# Crystals that contain tellurium: density of states near the Fermi level, band gap and bulk modulus

None of the values in this table are measured. The density of states near the Fermi level, band gap and bulk modulus of these 8 crystals that contain tellurium come from r2SCAN calculations carried out in GPAW.

```
crystal      structure  DOS within 0.2 eV of the Fermi level (states/eV per atom)  band gap (eV)  bulk modulus (GPa)
SnTe         NiAs type                                                      0.150          0.000                  40
InTe         rock salt                                                      0.469          0.000                  47
HgCdTe2         P4/mmm                                                      0.440          0.000                  53
AlTe         rock salt                                                      0.433          0.000                  58
LaTe         CsCl type                                                      0.986          0.000                  61
Al2TeS          P4/mmm                                                      0.328          0.000                  65
PdTe       zinc blende                                                      0.787          0.000                  75
Rh3Pb2Te2         R-3m                                                      0.423          0.000                  79
```

The bulk modulus runs from 40 GPa for SnTe up to 79 GPa for Rh3Pb2Te2. For this set of crystals, bulk modulus and density of states near the Fermi level appear to be unrelated.